Calculations with PBEsol in VASP 6.6.1 gave the change in volume per atom and distance to the site's neighbours of the 9 point defects in crystals that contain sulfur in this table.

```
crystal    crystal structure                                                             defect  change in volume (%)  mean distance to neighbours (Å)
Li2Fe2CS                P4mm                                          N-doped, cell of 24 atoms                  −0.9                             1.92
Na2TiCuS4              P-6m2                                         Ta-doped, cell of 32 atoms                   0.4                             2.33
Zn5SeS4                  R3m                                                              25% P                   0.0                             2.35
ZnAl2S4                  I-4                                                             25% Ge                   2.5                             2.40
Zn2SeS                   R3m                                         Mg-doped, cell of 28 atoms                   1.2                             2.48
HfSiS                 P4/nmm  Ti-doped, −1% biaxial strain in the (001) plane, cell of 24 atoms                  −0.6                             2.65
CdZnS2                  P3m1                                                             25% Sb                   0.0                             2.67
Cd2SeS                   R3m                                                           14.3% Sb                   1.3                             2.73
BaS                rock salt                                                           12.5% La                  −4.0                             2.97
```

Across this table, distance to the site's neighbours and change in volume per atom vary without a clear connection. Of these, ZnAl2S4 with 25% Ge has the largest change in volume per atom (2.5 %) and BaS with 12.5% La the smallest change in volume per atom (−4.0 %).